Table of band gaps for crystals that contain arsenic

The band gaps in this table rest on calculations with rSCAN in GPAW and cover 13 crystals that contain arsenic. The calculations use crystal structures relaxed beforehand with another method, r2SCAN. The formula gives the mean atomic mass directly. It is not an outcome of the calculations.

```
crystal       structure  band gap (eV)  mean atomic mass (u)
Cs2Ca2SbAs         P4mm          1.994                  90.4
AlAs        zinc blende          1.794                  51.0
Al4SbAs3           Pmm2          1.157                  56.8
GaBAsP             Pmm2          0.506                  46.6
Ga4SbAsP2            Cm          0.477                  67.2
In5As3P2             C2          0.407                  86.1
Ga3AsPN            Imm2          0.230                  54.8
GaIn2As3           Imm2          0.202                  87.4
GaIn3As4          Pm-3m          0.000                  89.2
Ga4Sb2AsP            Cm          0.000                  78.5
Ga2AsN           Pmn2_1          0.000                  57.1
In2AsN           Pmn2_1          0.000                  79.6
Al3AsP2           P-3m1          0.000                  36.3
```

With mean atomic masses of 56.8 u and 57.1 u, Al4SbAs3 and Ga2AsN are close in mean atomic mass. Their band gaps, 1.157 eV and 0.000 eV, are not. In these crystals, the band gap does not follow the mean atomic mass in any clear way. Among the crystals that contain gallium, 7 in number, the band gap averages 0.202 eV. Among the rest it averages 0.892 eV.